In this exercise we examine 10 crystals of space group Cmmm. The table reports their formation energy and mean nearest-neighbour distance, each calculated with LDA as implemented in VASP 6.6.1.

| crystal | formation energy (eV/atom) | mean nearest-neighbour distance (Å) |
|---|---|---|
| AgMo | 0.439 | 2.6182 |
| YNiPt4 | -0.664 | 2.6032 |
| Co2IrSn3 | -0.225 | 2.5999 |
| ScHfInCo2 | -0.417 | 2.5605 |
| Nb2S5 | -0.730 | 2.3594 |
| YSc4InN6 | -1.836 | 2.1980 |
| Nb8C5N | -0.721 | 2.1434 |
| NbRuW2O8 | -2.312 | 1.9682 |
| NbIr2RuO8 | -1.680 | 1.9600 |
| SiTeO4 | -1.933 | 1.8534 |

The mean nearest-neighbour distance is largest for AgMo, which reaches 2.6182 Å, and smallest for SiTeO4, which has 1.8534 Å. A larger mean nearest-neighbour distance is generally accompanied by a higher formation energy in this table. One exception is YNiPt4. Its mean nearest-neighbour distance of 2.6032 Å exceeds the 2.5999 Å of Co2IrSn3, while its formation energy, at -0.664 eV/atom, is lower than that of Co2IrSn3, at -0.225 eV/atom. The mean nearest-neighbour distance hardly distinguishes AgMo (2.6182 Å) from YNiPt4 (2.6032 Å). The formation energy, however, does: 0.439 eV/atom for AgMo, -0.664 eV/atom for YNiPt4.